# Data brief: band gap, formation energy and refractive index at 193 nm of crystals that contain sodium

Calculations with PBEsol in VASP gave the band gap, formation energy and refractive index at 193 nm of 7 crystals that contain sodium, which are listed in the table.

| crystal | band gap (eV) | formation energy (eV/atom) | refractive index at 193 nm |
|---|---|---|---|
| NaAl2Ag3B2S8 (C2) | 2.12 | -0.6120 | 2.4 |
| NaHS (Pmc2_1) | 3.03 | -0.6982 | 2.3 |
| KNa3H4S4 (P1) | 3.00 | -0.7068 | 2.0 |
| K3NaH4S4 (P1) | 3.01 | -0.7332 | 2.0 |
| Na3Al2AgB2S8 (C2) | 2.46 | -0.8559 | 2.3 |
| NaCdF3 (cubic perovskite) | 2.47 | -2.2263 | 1.5 |
| NaNbO3 (P4mm) | 1.69 | -2.5928 | 1.1 |

Where the formation energy was higher, the refractive index at 193 nm was usually higher too. KNa3H4S4 and Na3Al2AgB2S8 went against this tendency. KNa3H4S4 had the higher formation energy (-0.7068 eV/atom against -0.8559 eV/atom), yet its refractive index at 193 nm (2.0) was lower than that of Na3Al2AgB2S8 (2.3). The highest refractive index at 193 nm in the table belonged to NaAl2Ag3B2S8 (2.4), the lowest to NaNbO3 (1.1).